Band gap, electron affinity and surface energy of films with (010) faces that contain sulfur

The band gap, electron affinity and surface energy of 7 films with (010) faces that contain sulfur are tabulated below. I obtained them from calculations with r2SCAN, carried out in GPAW.

\begin{tabular}{lrrrrr}
\hline
crystal & crystal structure & film & band gap (eV) & electron affinity (eV) & surface energy (J/m²) \\
\hline
Cu2GeS3(010) & Cc & 16.7 Å & 0.7 & 4.5 & 0.49 \\
Cd3Se2S(010) & Cmc2\_1 & 7.4 Å & 1.8 & 4.2 & 0.35 \\
ZnCdSeS(010) & Pmc2\_1 & 14.1 Å & 1.9 & 4.0 & 0.43 \\
GaInTeS2(010) & Imm2 & 7.5 Å & 2.3 & 3.1 & 0.41 \\
TlBS3(010) & P2\_1/c & 5.9 Å & 2.5 & 2.5 & 0.09 \\
Zn2BeSeS2(010) & Imm2 & 5.6 Å & 2.7 & 3.2 & 0.62 \\
BaCSNCl(010) & P2\_1/m & 4.6 Å & 4.6 & 2.0 & 0.23 \\
\hline
\end{tabular}

Crystals with a larger electron affinity tend to have a smaller band gap, though not in every case. Not every crystal fits. Compared with GaInTeS2(010), Zn2BeSeS2(010) has a larger electron affinity (3.2 eV versus 3.1 eV) but a larger band gap (2.7 eV versus 2.3 eV). BaCSNCl(010) has the largest band gap in the table, at 4.6 eV, and Cu2GeS3(010) the smallest band gap, at 0.7 eV.